This brief covers 11 crystals that contain silicon. The densities of states near the Fermi level in the table come from my PBEsol calculations in Elk 10.4.9. I used structures that had already been relaxed with r2SCAN. Mean atomic masses come from the chemical formulas and are not part of the computed results.

| crystal | structure | DOS within 0.2 eV of the Fermi level (states/eV per atom) | mean atomic mass (u) |
|---|---|---|---|
| NbSi2 | P6_222 | 0.4 | 49.69 |
| VW2Si3Ge3 | I4mm | 0.3 | 80.09 |
| TaW2Si3Ge3 | I4mm | 0.2 | 94.53 |
| Ir2Si | P6_3/mmc | 0.5 | 137.51 |
| Pd2Si | P6_3/mmc | 0.5 | 80.31 |
| LuAgSi | P-62m | 0.2 | 103.64 |
| MoSi2 | I4/mmm | 0.1 | 50.71 |
| Pd6Si2Ge | P-62m | 0.2 | 85.26 |
| Ni2Si | P6_3/mmc | 0.6 | 48.49 |
| La3Si2 | P4/mbm | 1.2 | 94.58 |
| NbSi2 | P6_422 | 0.4 | 49.69 |

I find the highest density of states near the Fermi level for La3Si2 (1.2 states/eV per atom) and the lowest for MoSi2 (0.1 states/eV per atom). In this table, the density of states near the Fermi level and the mean atomic mass show no clear relation.